Here we compare maximum zone-centre phonon frequency without LO shift, minimum optical phonon frequency and density for 6 crystals that contain silicon. The values come from calculations with r2SCAN, run in VASP 6.6.1.

\begin{tabular}{lrrrr}
\hline
crystal & structure & max. phonon at Γ, no LO shift (cm⁻¹) & min. optical phonon at Γ (cm⁻¹) & density (g/cm³) \\
\hline
Si3C5 & P-43m & 915.87 & 395 & 3.269 \\
Co3NiSi4 & R3 & 439.01 & 193 & 6.784 \\
Si5Ge & P2/m & 511.88 & 83 & 2.875 \\
IrRuSi2 & P4/mmm & 413.57 & 97 & 11.285 \\
Al2Si2O7 & Fd-3m & 996.79 & -206 & 4.062 \\
LaIrSi3 & I4mm & 380.92 & 116 & 7.600 \\
\hline
\end{tabular}

IrRuSi2 has the highest density in the table, at 11.285 g/cm³. Si5Ge has the lowest density, at 2.875 g/cm³. Look at maximum zone-centre phonon frequency without LO shift and density side by side. A higher maximum zone-centre phonon frequency without LO shift usually comes with a lower density. One exception is Al2Si2O7 compared with Si5Ge. The maximum zone-centre phonon frequency without LO shift of Al2Si2O7 is higher (996.79 cm⁻¹ against 511.88 cm⁻¹). Its density, 4.062 g/cm³, is still higher than the 2.875 g/cm³ of Si5Ge. Some entries in the table are negative. These are imaginary frequencies, written with a minus sign. They tell us that the structure is unstable as given.